The table below lists the band gap and maximum atomic spin moment of 10 crystals that contain chromium, as calculated with r2SCAN in GPAW. The structures used here were relaxed beforehand with rev-vdW-DF2, a separate method from the one used for the properties. While the other values are calculated, the mean atomic mass is simply obtained from the chemical formula.

```
crystal           band gap (eV)  max. spin moment of an atom (μB)  mean atomic mass (u)
CrWTe4 (P-6m2)              0.0                             2.634                124.37
CrMoTe4 (P-6m2)             0.0                             2.638                109.72
TaCrTe4 (P-6m2)             0.0                             2.684                123.89
CrTeSe (P3m1)               0.0                             2.739                 86.19
CrPS4 (C2/m)                1.1                             2.761                 35.20
CrCl3 (R-3)                 2.4                             2.776                 39.59
CrGaS2Br2 (Pmm2)            1.0                             2.794                 57.61
CrGaS2I2 (Pmm2)             0.9                             2.804                 73.27
CrSBr (Pmmn)                0.9                             2.822                 54.65
MnCrP2S6 (C2)               0.0                             4.117                 36.12
```

Of the crystals in the table, MnCrP2S6 has the largest maximum atomic spin moment, at 4.117 μB, and CrWTe4 the smallest maximum atomic spin moment, at 2.634 μB. In general, a higher mean atomic mass goes along with a smaller maximum atomic spin moment in these crystals, with some exceptions. The tendency does not hold for CrGaS2I2 and CrPS4. Here the crystal with the higher mean atomic mass is CrGaS2I2 (73.27 u against 35.20 u), but the maximum atomic spin moment of CrGaS2I2 (2.804 μB) is larger than that of CrPS4 (2.761 μB).